**Minimum direct gaps of crystals of three elements**

For 10 crystals of three elements I ran PBE0 calculations in Quantum ESPRESSO to get the minimum direct gaps. The values are in the table. All geometries come from an earlier relaxation with PBE. Unlike the other columns, the mean atomic mass is not computed but read off the formula.

| crystal | mean atomic mass (u) | minimum direct gap (eV) |
|---|---|---|
| ZrSiC2 (P6_3mc) | 36 | 2.3 |
| ZrSiC2 (R3m) | 36 | 2.4 |
| Al3BP4 (P-43m) | 27 | 2.6 |
| BaTiO3 (cubic perovskite) | 47 | 4.0 |
| KNbO3 (cubic perovskite) | 36 | 4.2 |
| SrTiO3 (cubic perovskite) | 37 | 4.4 |
| V2CdO6 (C2/m) | 34 | 4.8 |
| KLuS2 (R-3m) | 70 | 5.1 |
| CaV2O6 (C2/m) | 26 | 5.2 |
| BaTiO3 (R3m) | 47 | 5.3 |

The minimum direct gap does not follow the mean atomic mass in any obvious way here. Averaged over the 6 crystals that contain oxygen, the minimum direct gap is 4.7 eV. For the rest it is 3.1 eV.